Calculations with PBE, run in VASP 6.6.1, provide the mean nearest-neighbour distance, maximum atomic spin moment and work function of the 7 films with (001) faces that contain cobalt in the table below.

```
crystal	crystal structure	film	mean nearest-neighbour distance (Å)	max. spin moment of an atom (μB)	work function (eV)
Fe4Co(001)	I4/mmm	14.3 Å	2.45	2.919	3.89
Mn3Co2O5(001)	–	11 Å, Co at the surface	2.05	4.113	3.90
MnFe2Co2(001)	C2/m	4.5 Å	2.37	2.772	4.18
Co(001)	fcc	19.4 Å	2.47	1.844	4.60
CoCu2(001)	I4/mmm	5.6 Å	2.49	1.656	4.67
Fe2CoRh(001)	Cmcm	6.2 Å	2.47	3.057	4.79
CoRu(001)	P2/m	6.4 Å	2.52	1.306	4.97
```

The maximum atomic spin moment ranges from 1.306 μB for CoRu(001) to 4.113 μB for Mn3Co2O5(001). The mean nearest-neighbour distance and the maximum atomic spin moment tend to move in opposite directions: a larger mean nearest-neighbour distance usually comes with a smaller maximum atomic spin moment. The tendency does not hold for Fe2CoRh(001) and MnFe2Co2(001). Although Fe2CoRh(001) has a larger mean nearest-neighbour distance (2.47 Å against 2.37 Å), its maximum atomic spin moment is larger than that of MnFe2Co2(001) (3.057 μB against 2.772 μB).